## The defect formation energy and maximum shift of a host atom of point defects in crystals that contain titanium

Below are calculated values of the defect formation energy and maximum shift of a host atom for 11 point defects in crystals that contain titanium. The method is PET-MAD-S 1.6, and the program is UPET 0.3.1.

<table>
<tr><th>crystal</th><th>crystal structure</th><th>defect</th><th>defect formation energy (eV)</th><th>max. shift of a host atom (Å)</th></tr>
<tr><td>TiSiGeC</td><td>P3m1</td><td>Ge interstitial, cell of 37 atoms</td><td>1.485</td><td>3.238</td></tr>
<tr><td>Ti3MoN2</td><td>Imm2</td><td>Ti interstitial, −3% biaxial strain in the (001) plane, cell of 31 atoms</td><td>3.953</td><td>1.259</td></tr>
<tr><td>Zr3Ti2C5</td><td>C2/m</td><td>C vacancy (site 1 of 3), cell of 29 atoms</td><td>0.676</td><td>0.207</td></tr>
<tr><td>ThTiB4</td><td>Cmmm</td><td>Ti vacancy, cell of 23 atoms</td><td>3.352</td><td>0.142</td></tr>
<tr><td>TiMo7N8</td><td>P3m1</td><td>N vacancy (site 2 of 4), cell of 31 atoms</td><td>2.198</td><td>0.123</td></tr>
<tr><td>ZrHfTi2N4</td><td>R-3m</td><td>Hf vacancy, cell of 31 atoms</td><td>2.635</td><td>0.090</td></tr>
<tr><td>TiAl6W</td><td>Cmmm</td><td>Al vacancy (site 3 of 3), cell of 31 atoms</td><td>1.890</td><td>0.080</td></tr>
<tr><td>Ti3CN2</td><td>I4/mmm</td><td>Ti vacancy (next to 4 C and 2 N), cell of 29 atoms</td><td>5.947</td><td>0.069</td></tr>
<tr><td>Ti5CN4</td><td>R-3m</td><td>N vacancy (site 2 of 2), cell of 39 atoms</td><td>2.692</td><td>0.050</td></tr>
<tr><td>Ti2WMoSi4</td><td>Pmm2</td><td>W-on-Ti antisite (next to 4 Mo, 6 Si and 2 Ti), cell of 32 atoms</td><td>1.194</td><td>0.038</td></tr>
<tr><td>Ti2TaNbRu4</td><td>R-3m</td><td>Ti-on-Nb antisite, cell of 32 atoms</td><td>−1.249</td><td>0.015</td></tr>
</table>

The defect formation energy does not follow the maximum shift of a host atom in any clear way in this table. The maximum shift of a host atom ranges from 0.015 Å for the Ti-on-Nb antisite in Ti2TaNbRu4 to 3.238 Å for the Ge interstitial in TiSiGeC.